We calculate the outward shift of the neighbours and maximum shift of a host atom of 14 germanium vacancies with PBE in GPAW, and the table below gives the results.

| crystal | crystal structure | defect | mean outward shift of neighbours (Å) | max. shift of a host atom (Å) |
|---|---|---|---|---|
| Si6Ge5C | P3m1 | Ge vacancy (site 4 of 5), cell of 35 atoms | -0.66 | 2.469 |
| SiGe4 | R-3m | Ge vacancy (site 1 of 4), cell of 29 atoms | -0.61 | 2.213 |
| SiGe15 | P3m1 | Ge vacancy (site 2 of 15), cell of 47 atoms | -0.60 | 2.188 |
| GePb3C2 | P3m1 | Ge vacancy, cell of 23 atoms | -0.34 | 0.711 |
| Ge3C | R3m | Ge vacancy (next to 1 C), cell of 27 atoms | 0.09 | 0.533 |
| Si2GeSn | R3m | Ge vacancy, cell of 27 atoms | -0.40 | 0.501 |
| SiGe | Cm | Ge vacancy (site 4 of 6), cell of 35 atoms | -0.28 | 0.498 |
| Ge | P6_3/mmc | Ge vacancy (site 2 of 2), −3% biaxial strain in the (0001) plane, cell of 31 atoms | -0.44 | 0.457 |
| SiGe9 | R3m | Ge vacancy (site 6 of 9), cell of 29 atoms | -0.29 | 0.323 |
| SiGe2 | C2/m | Ge vacancy (site 2 of 4), cell of 23 atoms | -0.15 | 0.303 |
| Ge2Sn | P3m1 | Ge vacancy (next to 1 Ge and 3 Sn), cell of 23 atoms | -0.26 | 0.289 |
| Ge2N2O | Cmc2_1 | Ge vacancy, cell of 29 atoms | 0.04 | 0.236 |
| Si5Ge3 | P3m1 | Ge vacancy (site 1 of 3), cell of 31 atoms | -0.17 | 0.196 |
| Si5Ge | P3m1 | Ge vacancy, cell of 23 atoms | -0.15 | 0.178 |

The outward shift of the neighbours tends to fall as the maximum shift of a host atom rises: where the maximum shift of a host atom is larger, the outward shift of the neighbours is mostly smaller. The Ge vacancy in Ge3C and the Ge vacancy in Ge2Sn go against this tendency: the Ge vacancy in Ge3C has the larger maximum shift of a host atom (0.533 Å against 0.289 Å), yet its outward shift of the neighbours is larger, 0.09 Å against -0.26 Å.